Formation energy and mean nearest-neighbour distance for a set of crystals of space group R-3m

Using VASP with PBE, I obtained formation energy and mean nearest-neighbour distance for 11 crystals of space group R-3m. These are listed in the table. The mean atomic mass is not a result of the calculations. It follows directly from the formula.

```
crystal	formation energy (eV/atom)	mean atomic mass (u)	mean nearest-neighbour distance (Å)
La2AgAu4Sn	-0.664	161.53	3.0809
CrW4	0.058	157.47	2.6991
HfNb	0.215	135.70	3.0562
ZrHf3C4	-0.990	84.34	2.3281
NaSn2As2	-0.255	82.05	2.8011
Ge4SnSe5	-0.251	80.41	2.8573
ScGa6InN8	-0.159	43.14	2.1673
CoNi3Si8	-0.400	38.31	2.3216
Si5PbN8	-0.338	32.83	1.8699
Sc6GaN7	-1.630	31.25	2.2380
ScAl4Ga3N8	-0.802	29.63	2.0742
```

As a rule, the mean nearest-neighbour distance is larger where the mean atomic mass is higher, though not in every case. CrW4 and Ge4SnSe5 are an exception. CrW4 has the higher mean atomic mass (157.47 u against 80.41 u). Yet its mean nearest-neighbour distance is smaller, at 2.6991 Å against 2.8573 Å. I find the largest mean nearest-neighbour distance for La2AgAu4Sn (3.0809 Å) and the smallest for Si5PbN8 (1.8699 Å).